# Crystals that contain carbon and their calculated elastic constant C44, Poisson's ratio and shear modulus

We consider 11 crystals that contain carbon. Their elastic constant C44, Poisson's ratio and shear modulus, given in the table, are results of SevenNet-0 calculations carried out in SevenNet.

```json
[
  {"crystal": "Hf5AlSiC3 (R3m)", "C44 (GPa)": 76, "Poisson's ratio": 0.3064, "shear modulus (GPa)": 71.0},
  {"crystal": "NbMoSiC (P-6m2)", "C44 (GPa)": 89, "Poisson's ratio": 0.3885, "shear modulus (GPa)": 56.1},
  {"crystal": "Ta3VC4 (Pm-3m)", "C44 (GPa)": 83, "Poisson's ratio": 0.3373, "shear modulus (GPa)": 122.5},
  {"crystal": "Zr2TlC (P6_3/mmc)", "C44 (GPa)": 35, "Poisson's ratio": 0.3316, "shear modulus (GPa)": 39.1},
  {"crystal": "HfVWC2 (R3m)", "C44 (GPa)": 82, "Poisson's ratio": 0.3610, "shear modulus (GPa)": 82.0},
  {"crystal": "Ta6CN2 (P-31m)", "C44 (GPa)": 83, "Poisson's ratio": 0.3677, "shear modulus (GPa)": 79.6},
  {"crystal": "Gd3TiC (Pm-3m)", "C44 (GPa)": 23, "Poisson's ratio": 0.2889, "shear modulus (GPa)": 30.7},
  {"crystal": "HfTiC (R3m)", "C44 (GPa)": 21, "Poisson's ratio": 0.3459, "shear modulus (GPa)": 43.4},
  {"crystal": "HfSnCO (R3m)", "C44 (GPa)": 9, "Poisson's ratio": 0.3204, "shear modulus (GPa)": 26.3},
  {"crystal": "Hf3VC4 (Pm-3m)", "C44 (GPa)": 112, "Poisson's ratio": 0.2630, "shear modulus (GPa)": 146.8},
  {"crystal": "ZrMoCN (R3m)", "C44 (GPa)": 59, "Poisson's ratio": 0.3959, "shear modulus (GPa)": 48.3}
]
```

The shear modulus ranges from 26.3 GPa for HfSnCO to 146.8 GPa for Hf3VC4. A general tendency may be observed here: the higher the elastic constant C44, the higher, as a rule, the shear modulus. One exception is NbMoSiC. Its elastic constant C44 of 89 GPa exceeds the 82 GPa of HfVWC2, while its shear modulus, at 56.1 GPa, is lower than that of HfVWC2, at 82.0 GPa. Grouping the table, we obtain a mean shear modulus of 117.1 GPa for the 3 crystals that contain vanadium and of 49.3 GPa for all others.